Here are the calculated density, mean nearest-neighbour distance and elastic constant C12 for 12 crystals that contain tin, obtained with r2SCAN+rVV10 in VASP. The mean atomic mass column comes from the formula, not from the calculations.

```json
[
  {"crystal": "SiSnC2", "structure": "P-6m2", "density (g/cm³)": 4.163, "mean nearest-neighbour distance (Å)": 1.945, "mean atomic mass (u)": 42.70, "C12 (GPa)": 181.7},
  {"crystal": "SnO", "structure": "P4/nmm", "density (g/cm³)": 6.518, "mean nearest-neighbour distance (Å)": 2.221, "mean atomic mass (u)": 67.35, "C12 (GPa)": 94.4},
  {"crystal": "SnPbO2", "structure": "P4/nmm", "density (g/cm³)": 7.973, "mean nearest-neighbour distance (Å)": 2.256, "mean atomic mass (u)": 89.48, "C12 (GPa)": 83.5},
  {"crystal": "SnO2", "structure": "fluorite", "density (g/cm³)": 7.781, "mean nearest-neighbour distance (Å)": 2.186, "mean atomic mass (u)": 50.24, "C12 (GPa)": 77.8},
  {"crystal": "SnPb3O6", "structure": "R3", "density (g/cm³)": 8.369, "mean nearest-neighbour distance (Å)": 2.132, "mean atomic mass (u)": 83.63, "C12 (GPa)": 77.4},
  {"crystal": "Ge3SnO6", "structure": "R3", "density (g/cm³)": 5.077, "mean nearest-neighbour distance (Å)": 1.936, "mean atomic mass (u)": 43.26, "C12 (GPa)": 72.7},
  {"crystal": "Hg2Sn", "structure": "antifluorite", "density (g/cm³)": 10.411, "mean nearest-neighbour distance (Å)": 2.997, "mean atomic mass (u)": 173.30, "C12 (GPa)": 43.3},
  {"crystal": "WSnSe2S2", "structure": "P3m1", "density (g/cm³)": 6.622, "mean nearest-neighbour distance (Å)": 2.535, "mean atomic mass (u)": 87.44, "C12 (GPa)": 36.8},
  {"crystal": "SnSe", "structure": "P6_3mc", "density (g/cm³)": 5.695, "mean nearest-neighbour distance (Å)": 2.734, "mean atomic mass (u)": 98.84, "C12 (GPa)": 31.4},
  {"crystal": "SnSe2", "structure": "CdI2 type", "density (g/cm³)": 5.821, "mean nearest-neighbour distance (Å)": 2.713, "mean atomic mass (u)": 92.22, "C12 (GPa)": 30.7},
  {"crystal": "HfSnSe4", "structure": "P-3m1", "density (g/cm³)": 6.562, "mean nearest-neighbour distance (Å)": 2.689, "mean atomic mass (u)": 102.18, "C12 (GPa)": 29.0},
  {"crystal": "SnSb", "structure": "rock salt", "density (g/cm³)": 6.995, "mean nearest-neighbour distance (Å)": 3.056, "mean atomic mass (u)": 120.23, "C12 (GPa)": 23.0}
]
```

The elastic constant C12 and the mean atomic mass mostly run opposite: where the elastic constant C12 is higher, the mean atomic mass tends to be lower. An exception is SnPbO2: its elastic constant C12 is higher than that of Ge3SnO6 (83.5 GPa against 72.7 GPa), yet its mean atomic mass is higher (89.48 u against 43.26 u). Likewise, the elastic constant C12 of Hg2Sn is higher than that of SnSe2 (43.3 GPa and 30.7 GPa), yet its mean atomic mass is higher, with 173.30 u for Hg2Sn and 92.22 u for SnSe2. Of the crystals, 4 contain selenium. Their mean elastic constant C12 is 32.0 GPa, that of the others 81.7 GPa. The elastic constant C12 is highest for SiSnC2 (181.7 GPa) and lowest for SnSb (23.0 GPa).